**Crystals that contain indium: calculated band gaps**

This table holds the band gaps that I calculated for 12 crystals that contain indium. The calculations were done with r2SCAN in VASP 6.6.1. For the structures, I used those obtained earlier by relaxation with PBE+D3(BJ). I derived the mean atomic mass from each formula. It is not a calculated result.

```
crystal           band gap (eV)  mean atomic mass (u)
In2SeS (P3m1)               0.9                    85
InSbTeSe2 (R3m)             0.2                   104
InAlN2 (P-6m2)              0.3                    42
InSe (rock salt)            0.0                    97
InGeSbSe4 (R3m)             0.0                    89
InTe (P6_3/mmc)             0.5                   121
InB3N4 (Pmm2)               0.0                    25
InAgP2O6 (C2)               1.6                    38
GaInSe2 (P-6m2)             0.8                    86
In2TeSe (R3m)               0.4                   109
AlIn3N4 (Pmm2)              0.0                    53
In3B5N8 (P3m1)              0.0                    32
```

The mean atomic mass and the band gap do not appear to be related in any clear way here.